Computed band gap and electron affinity of sheets that contain antimony

Here are band gap and electron affinity for 8 sheets that contain antimony. The calculations used r2SCAN+D4 and were carried out in VASP 6.6.1. The crystal structures were relaxed with r2SCAN+D3(BJ) before these calculations.

| crystal | form | band gap (eV) | electron affinity (eV) |
|---|---|---|---|
| Sb2Se3 | 3 layers | 0.4 | 4.88 |
| BiSbTeSe2 | single layer | 1.1 | 4.65 |
| Sb4Te3Se3 | 2 layers | 0.5 | 4.52 |
| BiSbTe2Se | 2 layers | 0.7 | 4.42 |
| BiSbTe3 | 2 layers | 0.7 | 4.32 |
| BiSb5Te9 | single layer | 0.9 | 4.21 |
| SbBr3 | 2 layers | 3.1 | 3.86 |
| InSbS | 2 layers | 1.8 | 3.65 |

Crystals with a larger electron affinity mostly have a smaller band gap. BiSbTeSe2 and BiSbTe3 are one exception to this. The electron affinity of BiSbTeSe2 is larger (4.65 eV against 4.32 eV). Its band gap is larger (1.1 eV against 0.7 eV).